Computed minimum direct gaps for a set of crystals of three elements

The following values of minimum direct gaps for 14 crystals of three elements are calculated, not measured. The calculations used r2SCAN+rVV10 as implemented in VASP. All structures used here had previously been relaxed with rVV10. The mean atomic mass is not a calculated result but follows directly from the formula.

| crystal | structure | minimum direct gap (eV) | mean atomic mass (u) |
|---|---|---|---|
| GeBi2Te4 | R3m | 0.4 | 143.0 |
| WMoTe4 | P-6m2 | 0.9 | 131.7 |
| WTeSe | P-3m1 | 1.3 | 130.1 |
| W4Te5S3 | P3m1 | 0.5 | 122.5 |
| GeSb2Te4 | R3m | 0.3 | 118.1 |
| Sc2Ge2Te5 | P-3m1 | 0.8 | 97.0 |
| Hf2SeS3 | P3m1 | 1.7 | 88.7 |
| ZrPtS4 | P2/m | 1.0 | 69.1 |
| GeSb2S4 | R3m | 0.2 | 63.5 |
| In2SiS3 | P-1 | 2.0 | 59.0 |
| ZrSn3S8 | P-3m1 | 1.8 | 58.7 |
| AuHO2 | Pmn2_1 | 1.8 | 57.5 |
| GeSnO2 | Pmn2_1 | 2.3 | 55.8 |
| WMo3O12 | Pm | 2.7 | 41.5 |

The minimum direct gap is largest for WMo3O12, at 2.7 eV, and smallest for GeSb2S4, at 0.2 eV. Crystals with a higher mean atomic mass generally have a smaller minimum direct gap, though not without exception. Compare WTeSe and GeSb2S4: the mean atomic mass is higher for WTeSe (130.1 u as opposed to 63.5 u), yet the minimum direct gap of WTeSe is larger, at 1.3 eV against 0.2 eV. WMoTe4 and GeSb2Te4 also run against the trend: WMoTe4 has the higher mean atomic mass (131.7 u against 118.1 u), yet its minimum direct gap of 0.9 eV is larger than that of GeSb2Te4 (0.3 eV).